# Calculated mean nearest-neighbour distance, effective electron mass, effective hole mass and formation energy of crystals of space group P2_1/m

Listed below are the mean nearest-neighbour distance, effective electron mass, effective hole mass and formation energy of 13 crystals of space group P2_1/m, as calculated with PBE+D3(BJ) using VASP 6.6.1.

| crystal | mean nearest-neighbour distance (Å) | electron mass (mₑ) | hole mass (mₑ) | formation energy (eV/atom) |
|---|---|---|---|---|
| Sb4Te3S3 | 2.69 | 0.21 | 0.261 | -0.21 |
| AlB3P2N2 | 1.71 | 0.56 | 0.464 | -0.29 |
| Sb4Se3S3 | 2.60 | 0.39 | 0.501 | -0.32 |
| SnSeS | 2.63 | 0.30 | 0.497 | -0.44 |
| InBiSe3 | 2.77 | 0.18 | 0.342 | -0.44 |
| SbAsS2I2 | 2.61 | 0.27 | 0.522 | -0.45 |
| GaIn3Se4 | 2.59 | 0.08 | 0.131 | -0.48 |
| In2SeS | 2.62 | 0.25 | 0.271 | -0.53 |
| AgSO3 | 1.69 | 0.91 | 2.322 | -0.58 |
| BiSbSe2Br2 | 2.81 | 0.30 | 0.677 | -0.60 |
| Al2SeS | 2.39 | 1.17 | 0.486 | -0.73 |
| CdSnO2 | 2.14 | 0.42 | 0.892 | -1.14 |
| HfSeS | 2.57 | 0.65 | 0.368 | -1.51 |

The effective electron masses and mean nearest-neighbour distances in the table are broadly anticorrelated: crystals with a larger effective electron mass mostly show a smaller mean nearest-neighbour distance. One deviation from the trend is found when BiSbSe2Br2 is compared with GaIn3Se4: with a larger effective electron mass (0.30 mₑ against 0.08 mₑ), BiSbSe2Br2 nevertheless has a mean nearest-neighbour distance that is larger (2.81 Å against 2.59 Å). The largest mean nearest-neighbour distance in the table is found for BiSbSe2Br2, at 2.81 Å, and the smallest for AgSO3, at 1.69 Å.